The values of surface energy and mean nearest-neighbour distance below were calculated, not measured. They cover 12 films that contain indium and were obtained with PBE in GPAW.

| crystal | crystal structure | film | surface energy (J/m²) | mean nearest-neighbour distance (Å) |
|---|---|---|---|---|
| TaInS2(11-20) | P-6m2 | 8.3 Å | 1.1 | 2.55 |
| InCuSe2(110) | I-42d | 6.2 Å | 0.3 | 2.44 |
| Sr2InSbN4(100) | C2/m | 5.8 Å | 1.6 | 2.29 |
| KInTe2(101) | I4/mcm | 11.4 Å | 0.3 | 2.98 |
| GaInTeSe(100) | C2 | 4.2 Å | 0.1 | 2.67 |
| CuInS2(110) | I-42d | 5.9 Å | 0.4 | 2.31 |
| Sc2InN3(110) | I4/mmm | 9.2 Å | 1.0 | 2.21 |
| InS(010) | Pnnm | 10.7 Å | 0.7 | 2.58 |
| In2SbAs(11-20) | P3m1 | 6.8 Å | 0.3 | 2.71 |
| InSb(11-20) | wurtzite | 9.4 Å | 0.3 | 2.84 |
| Sc2AlInN4(010) | C2/m | 7.9 Å | 2.1 | 2.06 |
| AlIn2Sb3(100) | I-4m2 | 4.6 Å | 0.3 | 2.74 |

Crystals with a larger mean nearest-neighbour distance mostly have a lower surface energy. The tendency does not hold for KInTe2(101) and GaInTeSe(100). KInTe2(101) has a larger mean nearest-neighbour distance (2.98 Å vs. 2.67 Å). Its surface energy is nonetheless higher (0.3 J/m² vs. 0.1 J/m²).